Comparing lattice parameter a and formation energy across crystals with the cubic Laves structure

For this part of the report we calculated the lattice parameter a and formation energy of 8 crystals with the cubic Laves structure using r2SCAN in VASP, and the results are collected in the table. We did not need any calculation for the mean atomic mass, because it comes straight from the formula.

| crystal | a (Å) | formation energy (eV/atom) | mean atomic mass (u) |
|---|---|---|---|
| CaLi2 | 8.824 | -0.0235 | 18 |
| NbCr2 | 6.897 | 0.1555 | 66 |
| ScSn2 | 8.516 | 0.0631 | 94 |
| HfCo2 | 6.789 | -0.2111 | 99 |
| CdPd2 | 7.446 | -0.1812 | 108 |
| HfNb2 | 7.794 | 0.0507 | 121 |
| KPb2 | 9.495 | -0.2420 | 151 |
| HfIr2 | 7.356 | -0.7243 | 188 |

Knowing the lattice parameter a of a crystal in this table does not tell us much about its formation energy.